Calculated band gap on the k-point mesh and maximum atomic spin moment for crystals of space group Fmmm

For 13 crystals of space group Fmmm we have calculated the band gap on the k-point mesh and maximum atomic spin moment with r2SCAN, and the runs were done in VASP 6.6.1. The results are tabulated below. Before these calculations, all structures were relaxed with PBE+U. A gap below 0.1 eV counts as zero. The mean atomic mass is not a calculated result. It follows directly from the formula.

| crystal | gap on the k-point mesh (eV) | mean atomic mass (u) | max. spin moment of an atom (μB) |
|---|---|---|---|
| Ba2Ni3AgO6 | 0.0 | 54.6 | 0.42 |
| Ba2NaNi3O6 | 0.0 | 47.5 | 0.52 |
| Li2V3O7 | 0.0 | 23.2 | 1.08 |
| Sr4Sc2Ni2O9 | 0.9 | 41.3 | 1.38 |
| Na2TiCr2O7 | 0.0 | 25.8 | 2.27 |
| Ba2Sc2CoO6 | 0.0 | 47.2 | 2.33 |
| Ba2Co3AgO6 | 0.6 | 54.6 | 2.49 |
| Ba4La2Co6O13 | 1.0 | 55.5 | 2.50 |
| Na3Co2F7 | 1.7 | 26.7 | 2.72 |
| Cs2RbCo2F7 | 1.9 | 50.2 | 2.74 |
| CsRb2Co2F7 | 1.9 | 46.2 | 2.74 |
| Sr4In2Fe2O9 | 1.7 | 49.2 | 3.51 |
| Ba2LaFe3O7 | 0.1 | 53.3 | 3.89 |

On the whole, crystals with a larger band gap on the k-point mesh also have a larger maximum atomic spin moment. The tendency is not without exceptions. Na3Co2F7 goes against this: its band gap on the k-point mesh is larger than that of Ba2LaFe3O7 (1.7 eV against 0.1 eV), yet its maximum atomic spin moment is smaller (2.72 μB against 3.89 μB). The largest maximum atomic spin moment in the table belongs to Ba2LaFe3O7 (3.89 μB), and the smallest to Ba2Ni3AgO6 (0.42 μB).